# Films that contain selenium and their calculated ionisation energy and band gap

The table below lists the ionisation energy and band gap of 8 films that contain selenium, all calculated with BEEF-vdW in VASP 6.6.1. The geometries were taken from an earlier relaxation with HSE06.

```
crystal	crystal structure	film	ionisation energy (eV)	band gap (eV)
Sr5TeSe4(001)	I4/m	12.6 Å	4.80	2.3
SrAlGaSe4(101)	P4/nbm	12.0 Å	5.98	1.9
Mg2Cd3Te3Se2(010)	Cm	6.7 Å	5.75	1.8
Zn4CdTe4Se(100)	Imm2	8.6 Å	5.57	1.7
InHgPSe(11-20)	R3m	6.3 Å	5.62	1.0
SnPb4TeSe4(010)	R3m	8.7 Å	4.73	0.9
Ba2HfSe4(100)	I4/mmm	12.8 Å	4.66	0.8
Pb2TeSe(010)	C2/m	11.1 Å	4.75	0.3
```

- The band gap is largest for Sr5TeSe4(001), at 2.3 eV, and smallest for Pb2TeSe(010), at 0.3 eV.
- The ionisation energy and the band gap tend to rise together: where the ionisation energy is higher, the band gap is mostly larger too.
- Mg2Cd3Te3Se2(010) and Sr5TeSe4(001) go against this: Mg2Cd3Te3Se2(010) has the higher ionisation energy of the two (5.75 eV against 4.80 eV), yet its band gap is smaller (1.8 eV against 2.3 eV).
- Sr5TeSe4(001) and Pb2TeSe(010) nearly match in ionisation energy, at 4.80 eV and 4.75 eV, but not in band gap, where they give 2.3 eV and 0.3 eV.